Calculated formation energy, degree of spin polarisation near the Fermi level and maximum atomic spin moment for crystals of space group R3

The workflow computed formation energy, degree of spin polarisation near the Fermi level and maximum atomic spin moment for 6 crystals of space group R3. It used PBEsol as the method and VASP as the program. The results are collected in the following table.

```
crystal     formation energy (eV/atom)  degree of spin polarisation (%)  max. spin moment of an atom (μB)
Fe3MoGe4                       -0.1324                               28                               1.3
TiNiBi2Se6                     -0.4365                               16                               0.9
Co3MoGe4                       -0.1791                                9                               0.1
Fe3Co3Pd                        0.0725                               60                               2.6
TiMn2BiO6                      -1.9203                              100                               4.2
ZnCo4Ge3                       -0.2379                               41                               0.5
```

No clear tendency links the degree of spin polarisation near the Fermi level to the formation energy in these data. The formation energy is highest for Fe3Co3Pd (0.0725 eV/atom) and lowest for TiMn2BiO6 (-1.9203 eV/atom).